**Table of crystals of space group I4_1/amd with density of states near the Fermi level and lattice parameter a**

We calculated the density of states near the Fermi level and lattice parameter a of 12 crystals of space group I4_1/amd. The method was r2SCAN. The calculations ran in GPAW 26.7.0.

| crystal | DOS within 0.2 eV of the Fermi level (states/eV per atom) | a (Å) |
|---|---|---|
| NbO2 | 0.24 | 4.0021 |
| SbO2 | 0.22 | 4.1000 |
| SrSi2 | 0.29 | 4.4537 |
| Si | 0.33 | 4.7835 |
| Ge | 0.37 | 5.1160 |
| Al | 0.46 | 5.2748 |
| InAgSe2 | 0.22 | 5.6146 |
| Sn | 0.44 | 5.8546 |
| In | 0.50 | 5.9288 |
| Sb | 0.50 | 6.0409 |
| Pb | 0.55 | 6.1948 |
| Bi | 0.53 | 6.3124 |

The lattice parameter a and the density of states near the Fermi level tend to rise together. There may be exceptions. Compare InAgSe2 with Si. InAgSe2 has a lattice parameter a of 5.6146 Å, Si one of 4.7835 Å. Still, InAgSe2 has a lower density of states near the Fermi level, with 0.22 states/eV per atom against 0.33 states/eV per atom.